**Calculated density and volume per atom of crystals of space group R-3c**

The table below holds the density and volume per atom of 11 crystals of space group R-3c, obtained from PBE calculations performed in VASP 6.6.1. Mean atomic masses follow from the composition and are not outputs of the calculations.

```
crystal  density (g/cm³)  mean atomic mass (u)  volume per atom (Å³)
Sc2F3                3.4                    29                  14.5
Bi3Br2               6.6                   157                  39.4
In3Se2               5.1                   100                  32.9
In3P2                5.1                    81                  26.5
Al4Ni                3.5                    33                  15.7
Ga3I2                3.5                    93                  44.1
Ta3I2               11.2                   159                  23.7
Na3I2                2.5                    65                  43.1
In2O3                6.9                    56                  13.3
Be                   1.8                     9                   8.2
V2O3                 5.1                    30                   9.8
```

With 44.1 Å³, Ga3I2 shows the largest volume per atom. Be shows the smallest, with 8.2 Å³. Crystals with a larger volume per atom tend to have a higher mean atomic mass as well. The trend does not hold for Na3I2 and Ta3I2. Although the volume per atom of Na3I2 is larger (43.1 Å³ versus 23.7 Å³), its mean atomic mass, 65 u, is lower than that of Ta3I2, 159 u. A mean volume per atom of 37.0 Å³ is found for the 3 crystals that contain iodine, against 20.0 Å³ for all others. Compared with measurement, PBE generally yields slightly expanded volumes and thus slightly underestimated densities.